The table below lists the maximum gap near the Fermi level and substitution energy of 15 indium-doped crystals that contain germanium, all calculated with PBEsol in GPAW.

| crystal | crystal structure | defect | max. gap near the Fermi level (eV) | substitution energy (eV) |
|---|---|---|---|---|
| MgZnGeSnO6 | R3 | In-doped, cell of 40 atoms | 1.9 | 4.030 |
| Ge3SnSe8 | P-4 | In-doped, cell of 24 atoms | 1.2 | 0.345 |
| GeAsSe | – | In-doped, sheet, cell of 24 atoms | 1.7 | 0.720 |
| Mg3ZnGe2O8 | R-3m | In-doped, cell of 28 atoms | 2.0 | 2.718 |
| ZnGeO3 | R-3 | In-doped, cell of 40 atoms | 2.0 | 2.865 |
| CdGeP2 | I-42d | In-doped, cell of 32 atoms | 0.6 | 0.611 |
| GeSn3O8 | Cmmm | In-doped, cell of 24 atoms | 1.0 | 2.257 |
| Cd2GeSnO6 | R3 | In-doped, cell of 40 atoms | 0.9 | 2.311 |
| SiGe | zinc blende | In-doped, cell of 32 atoms | 0.4 | 0.676 |
| GeO2 | P4_2/mnm | In-doped, cell of 24 atoms | 1.4 | 2.928 |
| Si3Ge5 | Cm | In-doped, cell of 32 atoms | 0.2 | 0.773 |
| CsGeBr3 | R3m | In-doped, cell of 35 atoms | 0.4 | -0.112 |
| ZrHfGe2O8 | I-4m2 | In-doped, cell of 36 atoms | 3.7 | 4.189 |
| ZnCdGe2P4 | I-4 | In-doped, cell of 32 atoms | 0.9 | 0.596 |
| Si4GeC5 | I-4 | In-doped, cell of 40 atoms | 1.4 | 2.675 |

Of all the crystals here, In-doped Si3Ge5 has the smallest maximum gap near the Fermi level, 0.2 eV, and In-doped ZrHfGe2O8 the largest, 3.7 eV. On the whole, substitution energy goes up with maximum gap near the Fermi level: where the maximum gap near the Fermi level is larger, the substitution energy tends to be higher too. This does not hold for In-doped Ge3SnSe8 and In-doped Si3Ge5, though: the maximum gap near the Fermi level of In-doped Ge3SnSe8 is larger (1.2 eV compared with 0.2 eV), yet its substitution energy is lower than that of In-doped Si3Ge5 (0.345 eV compared with 0.773 eV). Mean maximum gap near the Fermi level: 1.8 eV for the 7 crystals that contain oxygen, 0.8 eV for all others. These are neutral defects, and the energies assume atoms are taken from or returned to the pure elements.